For 6 crystals of space group R-3c that contain aluminium, the formation energy and lattice parameter a given below were calculated with PET-MAD-S 1.6 using UPET.

```
crystal,formation energy (eV/atom),a (Å)
LaAlSe3,-1.574,7.12
YAlSe3,-1.394,7.04
AlGaSe3,-0.645,6.51
AlBiSe3,-0.475,7.10
VAl5,-0.163,4.88
AlH3,-0.029,4.48
```

AlH3 has the highest formation energy in the table, at -0.029 eV/atom, and LaAlSe3 the lowest, at -1.574 eV/atom. The formation energy broadly runs against the lattice parameter a: crystals whose lattice parameter a is larger mostly have a lower formation energy.

Although the lattice parameter a of AlBiSe3 is larger than that of YAlSe3 (7.10 Å against 7.04 Å), its formation energy is higher (-0.475 eV/atom against -1.394 eV/atom). The lattice parameter a of YAlSe3 (7.04 Å) is close to that of AlBiSe3 (7.10 Å), while the formation energy is -1.394 eV/atom and -0.475 eV/atom respectively.